SIESTA 5.4.2 calculations at the PBEsol level supplied the band gap and effective hole mass of the 6 crystals of space group Cmmm collected here. These calculations start from structures that had already been relaxed with r2SCAN. One column stands apart: the mean atomic mass follows from the composition, not from the calculations.

```
crystal    band gap (eV)  mean atomic mass (u)  hole mass (mₑ)
LaNbO4               1.9                    49           1.312
Si3SnO8              3.2                    28           1.348
Sc2AlInN4            0.8                    36           0.289
YNbO4                2.2                    41           2.332
YSc2InN4             0.7                    44           0.418
ScNbO4               2.0                    34           2.055
```

In most rows, band gap and effective hole mass move together: a larger band gap usually comes with a larger effective hole mass. One pair that goes against it is Si3SnO8 and YNbO4. Although Si3SnO8 has the larger band gap, 3.2 eV compared with 2.2 eV, its effective hole mass of 1.348 mₑ is smaller than the 2.332 mₑ of YNbO4. The band gaps from PBEsol are usually smaller than the measured ones.